Below you will find 6 crystals of two elements, each with its minimum direct gap, shear modulus and bulk modulus as calculated in GPAW 26.7.0 with MS2.

| crystal | minimum direct gap (eV) | shear modulus (GPa) | bulk modulus (GPa) |
|---|---|---|---|
| CdTe (wurtzite) | 1.06 | 13.8 | 40.63 |
| PbS (rock salt) | 0.40 | 32.0 | 59.40 |
| Mg2Ge (antifluorite) | 1.47 | 45.9 | 55.06 |
| SiGe (Pmma) | 0.95 | 62.2 | 88.60 |
| ZnO (rock salt) | 2.37 | 71.7 | 191.39 |
| BAs (wurtzite) | 2.71 | 138.4 | 148.27 |

As a rough guide, the crystals whose shear modulus is higher are mostly also the ones whose minimum direct gap is larger. The tendency does not hold for PbS and CdTe. Although PbS has a higher shear modulus (32.0 GPa against 13.8 GPa), its minimum direct gap (0.40 eV) is smaller than that of CdTe (1.06 eV). The minimum direct gap ranges from 0.40 eV for PbS up to 2.71 eV for BAs.